This table covers 11 films with (100) faces that contain oxygen and gives electron affinity, ionisation energy and band gap for each. The values come from LDA calculations run in SIESTA. Before these calculations, each structure was relaxed with r2SCAN.

| crystal | crystal structure | film | electron affinity (eV) | ionisation energy (eV) | band gap (eV) |
|---|---|---|---|---|---|
| Ca4Bi2O(100) | I4/mmm | 9.4 Å | 2.4 | 2.8 | 0.5 |
| Ga2O3(100) | C2/m | 11.9 Å | 5.2 | 7.3 | 2.1 |
| Na3BiO4(100) | I-42m | 13.1 Å | 5.1 | 5.8 | 0.7 |
| ZrO2(100) | C2/m | 12.6 Å | 3.2 | 7.3 | 4.1 |
| Sr2HfSnO6(100) | I4/m | 8.5 Å | 3.6 | 6.1 | 2.4 |
| HfNbO4(100) | P-42_1m | 9.6 Å | 4.2 | 4.6 | 0.4 |
| TaAlO4(100) | C2/m | 11.6 Å | 4.0 | 7.8 | 3.8 |
| Sr2Ca2BiSbO(100) | I4mm | 4.8 Å | 1.8 | 2.8 | 1.1 |
| SiO2(100) | rutile | 4.2 Å | 4.4 | 9.1 | 4.7 |
| KNa2AsO4(100) | I-42m | 5.7 Å | 2.6 | 5.9 | 3.3 |
| CaLi2SiO4(100) | I-42m | 7.6 Å | 3.6 | 7.1 | 3.5 |

Sort the rows by band gap, and the ionisation energy mostly rises along with it. Exceptions exist. Take KNa2AsO4(100): its band gap, 3.3 eV, is larger than that of Ga2O3(100), 2.1 eV. Yet its ionisation energy, 5.9 eV, is lower than that of Ga2O3(100), 7.3 eV. The band gap ranges from 0.4 eV for HfNbO4(100) to 4.7 eV for SiO2(100). The 3 crystals that contain bismuth have a mean band gap of 0.8 eV. The others average 3.0 eV.